## Crystals of three elements: formation energy and volume per atom

For 10 crystals of three elements, the table gives the formation energy and volume per atom as obtained from AM05 calculations carried out with VASP.

```json
[
  {"crystal": "Li2GeC", "structure": "P6_3/mmc", "formation energy (eV/atom)": 0.7915, "volume per atom (Å³)": 12.69},
  {"crystal": "Nb2VSn", "structure": "Ama2", "formation energy (eV/atom)": -0.1566, "volume per atom (Å³)": 17.22},
  {"crystal": "TaNbW12", "structure": "Cmmm", "formation energy (eV/atom)": -0.0396, "volume per atom (Å³)": 15.72},
  {"crystal": "NiMoSi", "structure": "half-Heusler", "formation energy (eV/atom)": -0.0054, "volume per atom (Å³)": 14.07},
  {"crystal": "Pd2Pt4Si3", "structure": "Amm2", "formation energy (eV/atom)": -0.7159, "volume per atom (Å³)": 14.04},
  {"crystal": "Ga3SbAs2", "structure": "I-4m2", "formation energy (eV/atom)": -0.2361, "volume per atom (Å³)": 24.69},
  {"crystal": "PdRuSi4", "structure": "P4/mmm", "formation energy (eV/atom)": -0.3667, "volume per atom (Å³)": 15.19},
  {"crystal": "Nb5VSn2", "structure": "P-4m2", "formation energy (eV/atom)": -0.1860, "volume per atom (Å³)": 17.78},
  {"crystal": "Si5Ge6Sn", "structure": "C2", "formation energy (eV/atom)": 0.0441, "volume per atom (Å³)": 22.56},
  {"crystal": "V6FeGe", "structure": "Pm-3", "formation energy (eV/atom)": -0.2872, "volume per atom (Å³)": 12.54}
]
```

Of the crystals listed, Ga3SbAs2 has the largest volume per atom, 24.69 Å³, and V6FeGe the smallest, 12.54 Å³. Knowing the formation energy of a crystal in this table tells us little about its volume per atom. Taking the 3 crystals that contain tin as one group and the rest as another, the mean volume per atom comes to 19.19 Å³ and 15.56 Å³.